The table below lists the elastic constant C33 and estimated Vickers hardness of 16 crystals of two elements, which we calculate with PBE in VASP.

```
crystal          C33 (GPa)  estimated Vickers hardness (GPa)
SiC2 (P3m1)         667.55                              30.0
SiC (P3m1)          534.11                              28.1
BP (R-3m)           395.19                              23.9
Si3C (P-4m2)        237.22                              12.0
Si5Ge (P3m1)        181.08                               9.2
GaP (R-3m)          174.82                               7.6
AlP (R-3m)          172.05                               6.6
Si9Sn (R3m)         169.77                               7.5
SiGe2 (P3m1)        155.82                               8.0
Si7Ge (P-4m2)       146.59                               9.2
AlAs (wurtzite)     140.65                               5.8
GaAs (wurtzite)     137.95                               6.0
SiGe3 (P-4m2)       116.98                               7.7
Si2Sn (I-4m2)       107.07                               6.5
GeSn (P3m1)          90.78                               3.6
Ge3Sn (P-4m2)        84.88                               5.1
```

The elastic constant C33 ranges from 84.88 GPa for Ge3Sn to 667.55 GPa for SiC2. As a rule, where the estimated Vickers hardness is higher, the elastic constant C33 is higher too. The tendency does not hold for Si7Ge and GaP. With 9.2 GPa against 7.6 GPa, Si7Ge has the higher estimated Vickers hardness, yet its elastic constant C33 (146.59 GPa) is lower than that of GaP (174.82 GPa). We see the same break for SiGe3 compared with AlP. The estimated Vickers hardness of SiGe3 is higher, at 7.7 GPa against 6.6 GPa for AlP, while its elastic constant C33 is lower, at 116.98 GPa against 172.05 GPa.